Band gap on the k-point mesh and maximum atomic spin moment across crystals that contain strontium

The table below collects the band gap on the k-point mesh and maximum atomic spin moment for 10 crystals that contain strontium, computed with PBE+U in VASP 6.6.1. A gap below 0.1 eV counts as zero.

```
crystal      structure  gap on the k-point mesh (eV)  max. spin moment of an atom (μB)
SrCaMn4O8         Immm                           0.6                               3.7
Sr3V2O5F2       I4/mmm                           1.1                               1.8
Sr2CaMn4O8        Cmmm                           0.0                               4.2
Sr2CoBi2O6        Cmmm                           0.0                               2.9
Na3Sr2VO6         Fddd                           2.2                               0.0
Sr7MnIr2O12        R32                           0.0                               4.5
SrNiC2O6          R-3m                           3.4                               1.8
Ba2SrCr3O9          P1                           1.0                               2.1
Sr2YV3O8        P4/mmm                           0.2                               1.9
Sr4V3O10          C2/m                           0.2                               1.0
```

As a rough rule in this table, a larger maximum atomic spin moment goes along with a smaller band gap on the k-point mesh, with some exceptions. One exception is Ba2SrCr3O9 against Sr4V3O10: Ba2SrCr3O9 has the larger maximum atomic spin moment (2.1 μB against 1.0 μB), yet its band gap on the k-point mesh is larger, 1.0 eV against 0.2 eV. Nothing in the table has a maximum atomic spin moment above that of Sr7MnIr2O12, 4.5 μB, or below that of Na3Sr2VO6, 0.0 μB.